**Calculated mean nearest-neighbour distances of crystals that contain iodine**

I used UPET 0.3.1 with PET-OMat-S to calculate the mean nearest-neighbour distances of 8 crystals that contain iodine, and the table lists the results. The mean atomic mass is fixed by the formula of each crystal and is therefore not a calculated result.

```
crystal           structure  mean nearest-neighbour distance (Å)  mean atomic mass (u)
Li2ScInI6             Fm-3m                               3.2179                    94
NaGeI3     cubic perovskite                               3.2087                    95
Ca4SbPI2               C2/m                               3.0198                    71
LiI               rock salt                               3.0083                    67
Mg2AsI                 P3m1                               2.7208                    63
Au2IBr                  R3m                               2.6967                   150
CdCu2I4               I-42m                               2.6686                   107
Mg2AsI                  R3m                               2.6332                    63
```

Of the crystals in the table, Li2ScInI6 has the largest mean nearest-neighbour distance (3.2179 Å) and Mg2AsI (R3m) the smallest (2.6332 Å). Across this set, the mean nearest-neighbour distance gives no reliable indication of the mean atomic mass.